Calculated density and volume per atom for crystals of space group Pa-3

For 11 crystals of space group Pa-3 I calculated the density and volume per atom with SevenNet-l3i5, using SevenNet, and collected the results in the table below. Only the mean atomic mass is not a result of the calculations, since it is just the formula weight divided by the number of atoms.

```
crystal  density (g/cm³)  volume per atom (Å³)  mean atomic mass (u)
GeN2                6.22                   9.0                  33.5
ZnO2                5.31                  10.1                  32.5
TaO2               10.75                  11.0                  71.0
ZnN2O6              2.84                  12.3                  21.0
SnS2O6              3.33                  15.4                  31.0
NiAs2               7.14                  16.2                  69.5
MoP2                4.96                  17.6                  52.6
PtAs2              10.27                  18.6                 115.0
PdSe2               7.13                  20.5                  88.1
RuTe2               8.75                  22.5                 118.8
PdSb2               8.20                  23.6                 116.6
```

The volume per atom ranges from 9.0 Å³ for GeN2 up to 23.6 Å³ for PdSb2. As a rough rule, crystals with a larger volume per atom here also tend to have a higher mean atomic mass, though not in every case. ZnN2O6 and GeN2 go against the trend. The volume per atom is larger for ZnN2O6 (12.3 Å³ versus 9.0 Å³), but the mean atomic mass of ZnN2O6 (21.0 u) is lower than that of GeN2 (33.5 u). Another exception: SnS2O6 has a larger volume per atom than TaO2 (15.4 Å³ against 11.0 Å³), but its mean atomic mass is lower, 31.0 u compared with 71.0 u. If you take the 4 entries that contain oxygen, their volume per atom averages 12.2 Å³. For the others the average is 18.3 Å³.